For 7 crystals of two elements, the density and effective electron mass were calculated with rVV10 using the unnamed plane-wave code, and the results are given below.

| crystal | structure | density (g/cm³) | electron mass (mₑ) |
|---|---|---|---|
| TeSe11 | C2 | 5.017 | 0.122 |
| HgI2 | P4_2/nmc | 6.134 | 0.146 |
| Al2Se5 | C2/m | 4.143 | 0.235 |
| PbO | Pbcm | 9.278 | 0.311 |
| WTe2 | P6_3/mmc | 9.126 | 0.456 |
| WS2 | P6_3/mmc | 7.379 | 0.561 |
| V2O5 | P-1 | 3.274 | 2.895 |

PbO has the highest density in the table, 9.278 g/cm³, and V2O5 has the lowest, 3.274 g/cm³. In this table, the effective electron mass and the density show no clear relation.